# Calculated net spin moment per atom, volume per atom and density for crystals that contain hafnium

The table below lists net spin moment per atom, volume per atom and density for 9 crystals that contain hafnium, all calculated with PBEsol in GPAW 26.7.0.

| crystal | structure | net moment per atom (μB) | volume per atom (Å³) | density (g/cm³) |
|---|---|---|---|---|
| HfCrCuSe4 | P2/m | 0.43 | 19.537 | 7.406 |
| Hf3Co3Si2Ge | P-6 | 0.02 | 14.304 | 10.849 |
| HfFe6Ge6 | P6/mmm | 0.59 | 13.058 | 9.287 |
| HfTa2VO8 | C222 | 0.22 | 12.914 | 7.708 |
| HfCo3P2 | P6/mmm | 0.09 | 12.008 | 9.617 |
| HfTi2TaO8 | Cmmm | 0.08 | 11.327 | 7.124 |
| HfTi2VO8 | Cmm2 | 0.08 | 10.778 | 5.818 |
| Hf3VO8 | P-4m2 | 0.08 | 10.485 | 9.428 |
| HfCr2N3 | I4/mmm | 0.89 | 9.818 | 9.148 |

The largest net spin moment per atom in the table belongs to HfCr2N3, at 0.89 μB, and the smallest to Hf3Co3Si2Ge, at 0.02 μB. We could not find any clear link between net spin moment per atom and density in these results. Crystals that contain oxygen (4 of them) average 0.12 μB in net spin moment per atom, compared with 0.40 μB for the remainder. These results say nothing about whether each crystal can be made. A few of them exist only on paper.